# A table of work function, density of states near the Fermi level and surface energy for films that contain titanium

For 17 films that contain titanium, the table gives the work function, density of states near the Fermi level and surface energy. These are calculated values, obtained with PBE in CP2K.

| crystal | crystal structure | film | work function (eV) | DOS within 0.2 eV of the Fermi level (states/eV per atom) | surface energy (J/m²) |
|---|---|---|---|---|---|
| TiNb2C3(010) | Immm | 6.7 Å | 3.7 | 0.256 | 1.433 |
| TiMo2(010) | Fmmm | 4.6 Å | 4.5 | 1.541 | 2.444 |
| TiTaSi4(110) | F222 | 8.3 Å | 4.3 | 0.560 | 2.464 |
| Ti2BrN(11-20) | P-6m2 | 9.3 Å | 3.8 | 0.801 | 0.294 |
| TiAl4(100) | C2/m | 7.2 Å | 4.4 | 0.730 | 1.389 |
| TiPd(100) | Pmma | 11.5 Å | 4.2 | 1.440 | 1.730 |
| Ti3Pd5(110) | P4/mmm | 11.7 Å | 4.2 | 0.838 | 1.496 |
| TiAlNi2(110) | Heusler | 6.3 Å | 4.3 | 0.635 | 1.810 |
| HfTi3N4(110) | P4/mmm | 8.7 Å | 2.5 | 0.500 | 1.350 |
| TiAlPdAs(100) | Pmn2_1 | 9.0 Å | 4.2 | 0.756 | 1.264 |
| TiMo(010) | Cmmm | 9.3 Å | 4.5 | 1.178 | 2.155 |
| TiSi2(001) | Fddd | 6.4 Å | 3.9 | 0.914 | 1.958 |
| TiAl(110) | P4/mmm | 14.0 Å | 4.2 | 0.990 | 1.658 |
| ZrTi4N5(001) | Immm | 15.3 Å | 3.0 | 0.453 | 2.576 |
| TiAl4Cu(100) | P4/nmm | 8.0 Å | 3.7 | 0.510 | 0.594 |
| HfTiN2(110) | P4/mmm | 10.9 Å | 2.5 | 0.403 | 1.345 |
| TiSi(010) | Cmmm | 12.6 Å | 3.6 | 0.667 | 1.145 |

Crystals with a higher density of states near the Fermi level mostly have a larger work function as well, though the trend is not strict. The trend does not hold for TiSi2(001) and TiTaSi4(110). With 0.914 states/eV per atom against 0.560 states/eV per atom, TiSi2(001) has the higher density of states near the Fermi level, and still its work function, at 3.9 eV, is smaller than that of TiTaSi4(110), at 4.3 eV.